### Change in volume per atom and distance to the site's neighbours for a set of point defects in crystals that contain silicon

In the table below are the change in volume per atom and distance to the site's neighbours of 10 point defects in crystals that contain silicon. These values were not taken from elsewhere but calculated by us with PBEsol in GPAW.

```
crystal,crystal structure,defect,change in volume (%),mean distance to neighbours (Å)
Si3N4,I-43d,"Se-doped, cell of 28 atoms",5.90,2.246
SiGe5,P-3m1,10% In,3.10,2.625
CoNi3Si8,Pm-3m,12.5% Al,1.08,2.376
Si4Ge7Sn,P3m1,"As-doped, cell of 36 atoms",1.02,2.521
Si3Ge4Sn,Cm,8.33% Ga,0.33,2.455
SiSnC,P3m1,"Sb-doped, cell of 24 atoms",0.13,2.184
SiPbS3,R3c,25% Bi,0.03,2.570
SiC,Amm2,"V-doped, +3% biaxial strain in the (001) plane, cell of 32 atoms",-0.01,2.046
Si2Ge3Sn,Imm2,"Ta-doped, cell of 30 atoms",-1.48,2.543
Si4Ge9Sn3,P3m1,25% B,-5.06,2.297
```

- The change in volume per atom ranges from -5.06 % for Si4Ge9Sn3 with 25% B up to 5.90 % for Se-doped Si3N4.
- We see no clear relation between the distance to the site's neighbours and the change in volume per atom in this table.
- The mean change in volume per atom of the 5 crystals that contain tin is -1.01 %. The crystals that remain have a mean change in volume per atom of 2.02 %.